**Maximum gap near the Fermi level, outward shift of the neighbours and maximum shift of a host atom of zinc vacancies in crystals that contain sulfur**

Calculations with r2SCAN in the unnamed plane-wave code give the maximum gap near the Fermi level, outward shift of the neighbours and maximum shift of a host atom for the 11 zinc vacancies in crystals that contain sulfur in the table below.

| crystal | crystal structure | defect | max. gap near the Fermi level (eV) | mean outward shift of neighbours (Å) | max. shift of a host atom (Å) |
|---|---|---|---|---|---|
| Zn7TeSe2S4 | R3m | Zn vacancy (site 4 of 7), cell of 41 atoms | 0.86 | -0.2 | 0.26 |
| Zn5Te2S3 | C2 | Zn vacancy (site 3 of 3), cell of 39 atoms | 1.13 | -0.2 | 0.59 |
| Zn5TeSe3S | Imm2 | Zn vacancy (site 2 of 5), cell of 29 atoms | 0.92 | -0.2 | 0.61 |
| Zn5Te3S2 | R3m | Zn vacancy (site 2 of 5), cell of 29 atoms | 0.58 | -0.2 | 0.22 |
| Zn5Cd5Te8S2 | Cm | Zn vacancy (site 5 of 5), cell of 39 atoms | 0.62 | -0.1 | 0.34 |
| Zn5Be2Se3S4 | R3m | Zn vacancy (site 4 of 5), cell of 55 atoms | 2.48 | -0.1 | 0.14 |
| MgZn5Te3S3 | Pm | Zn vacancy (site 5 of 5), cell of 23 atoms | 1.47 | -0.1 | 0.20 |
| Zn4SeS3 | Amm2 | Zn vacancy (next to 2 S and 2 Se), cell of 47 atoms | 2.28 | -0.1 | 0.22 |
| ZnHg3Se2S2 | Pmm2 | Zn vacancy, cell of 31 atoms | 0.29 | -0.1 | 0.24 |
| Zn2SeS | P3m1 | Zn vacancy (site 4 of 6), cell of 47 atoms | 2.04 | 0.0 | 0.20 |
| Mg2Zn3S5 | R3m | Zn vacancy (site 2 of 3), cell of 29 atoms | 2.54 | 0.1 | 0.14 |

On the whole, the outward shift of the neighbours is smaller where the maximum shift of a host atom is larger, although this is a tendency and not a strict rule. One exception: the Zn vacancy in Zn5Cd5Te8S2 has a larger maximum shift of a host atom than the Zn vacancy in Zn5Te3S2 (0.34 Å against 0.22 Å), while its outward shift of the neighbours is larger (-0.1 Å against -0.2 Å). A further exception is found for the Zn vacancy in Zn2SeS and the Zn vacancy in Zn5Be2Se3S4. The maximum shift of a host atom of the Zn vacancy in Zn2SeS is larger (0.20 Å against 0.14 Å), but its outward shift of the neighbours of 0.0 Å is larger than the -0.1 Å of the Zn vacancy in Zn5Be2Se3S4. Of the crystals in the table, 6 contain tellurium. Their mean maximum shift of a host atom is 0.37 Å, while that of the others is 0.19 Å.